I calculated the density and volume per atom of 15 crystals of space group R-3m that contain nitrogen with PBE in the unnamed code, and the table below lists the results. The mean atomic mass is determined by the formula and is not a computed result.

```
crystal,mean atomic mass (u),density (g/cm³),volume per atom (Å³)
MgSn2N2,57.95,5.31,18.1
Li3Si2N,15.17,1.94,13.0
Al3In2N5,38.06,6.17,10.3
Hf3Ti2N5,70.12,10.63,10.9
Hf4N2O,108.28,13.27,13.5
ZnSn3N2,74.92,6.12,20.3
MgSi3N2,22.76,2.79,13.5
B4N3,12.18,2.91,6.9
LaAl3N2,41.31,4.46,15.4
ScB2N3,18.10,2.35,12.8
Ge3N,57.97,4.84,19.9
SrWN2,74.87,8.13,15.3
MgSi2N2,21.70,1.62,22.2
Mg2Si3N3,21.86,2.68,13.6
TaNiN2,66.91,9.03,12.3
```

In this set the density is lowest for MgSi2N2 (1.62 g/cm³) and highest for Hf4N2O (13.27 g/cm³). Crystals with a higher mean atomic mass mostly have a higher density as well, though not without exceptions. An exception I find is ZnSn3N2, whose mean atomic mass (74.92 u) is higher than that of TaNiN2 (66.91 u) while its density (6.12 g/cm³) is lower than that of TaNiN2 (9.03 g/cm³). Its heavier atoms would make ZnSn3N2 denser than TaNiN2, but the larger volume per atom of ZnSn3N2, 20.3 Å³ against 12.3 Å³, reverses this. The 4 crystals that contain silicon have a mean density of 2.26 g/cm³, the others one of 6.66 g/cm³.